**Crystals that contain tungsten and their maximum zone-centre phonon frequency without LO shift, Young's modulus, density and minimum optical phonon frequency**

This table covers maximum zone-centre phonon frequency without LO shift, Young's modulus, density and minimum optical phonon frequency for 8 crystals that contain tungsten. The numbers come from calculations. They were run in UPET with PET-OMat-S.

| crystal | max. phonon at Γ, no LO shift (cm⁻¹) | Young's modulus (GPa) | density (g/cm³) | min. optical phonon at Γ (cm⁻¹) |
|---|---|---|---|---|
| Cu2PtWO6 (R-3) | 705 | 187.02 | 9.11 | 81 |
| TiWAs2 (Imm2) | 322 | 224.49 | 9.52 | 138 |
| W5Mo3 (R32) | 257 | 303.15 | 15.39 | 106 |
| WMoN2 (Pmma) | 603 | 548.37 | 12.62 | -79 |
| WMoN2 (Pnnm) | 608 | 551.18 | 12.64 | -80 |
| NbW3C4 (Imm2) | 752 | 574.22 | 13.26 | 165 |
| Nb6W (Fmmm) | 196 | 70.04 | 9.80 | 30 |
| Ti3WSi8 (Cm) | 441 | 204.44 | 5.34 | 89 |

Among these crystals, NbW3C4 has the highest Young's modulus. Nb6W has the lowest one. A higher density mostly goes with a higher Young's modulus. The link is not strict. An exception is W5Mo3 compared with WMoN2 (Pnnm). Its density is higher: 15.39 g/cm³ versus 12.64 g/cm³. Its Young's modulus is lower: 303.15 GPa versus 551.18 GPa. 3 of the crystals contain molybdenum. Their mean Young's modulus is 467.57 GPa. For the others it is 252.04 GPa. Look at the negative entries in this table. A negative frequency here stands for an imaginary one. An imaginary frequency means the structure is not stable in this form.